Table of effective electron mass and effective hole mass for crystals of three elements

The following 19 crystals of three elements were calculated with rVV10. The program was VASP 6.6.1. The table shows their effective electron mass and effective hole mass.

```
crystal	structure	electron mass (mₑ)	hole mass (mₑ)
CrMoO6	P2_1/m	1.71	2.09
ZnPbSe2	P6_3mc	0.25	0.76
Sc2AlN3	R3	0.82	0.62
V2Pd3S8	P-3m1	0.94	1.11
H16C11S2	P-1	2.60	1.93
YSiTe3	P-31m	0.43	0.46
In2SiS3	P-1	0.42	0.55
Th2Se3S3	Pm	0.52	1.31
AlIn3P4	Cm	0.07	0.16
H4C8N	P-1	2.20	2.95
ZnHg2S3	P1	0.43	1.24
AlB2N3	Fmm2	0.65	1.15
Pb2SO	Pmc2_1	0.43	0.47
W4Te7Se	P3m1	0.53	1.21
H27C17S	P-1	4.14	3.23
Ge3Sn5O8	P4mm	0.30	2.56
WMoO6	Pmc2_1	0.88	1.75
ZnGeO2	P2_1/m	0.58	1.24
In2ICl	Amm2	0.25	0.34
```

Crystals with a larger effective electron mass tend to have a larger effective hole mass as well. The rule is not strict. Compare Sc2AlN3 and Ge3Sn5O8. The effective electron mass of Sc2AlN3 is larger, at 0.82 mₑ against 0.30 mₑ. Yet its effective hole mass is smaller: 0.62 mₑ against 2.56 mₑ. The same holds for V2Pd3S8 and Th2Se3S3. The effective electron mass of V2Pd3S8 is 0.94 mₑ, and that of Th2Se3S3 is 0.52 mₑ. Thus V2Pd3S8 has the larger effective electron mass. Its effective hole mass of 1.11 mₑ is nevertheless smaller than the 1.31 mₑ of Th2Se3S3. Consider the 3 crystals that contain carbon. Their mean effective hole mass is 2.70 mₑ. The remaining crystals average 1.06 mₑ.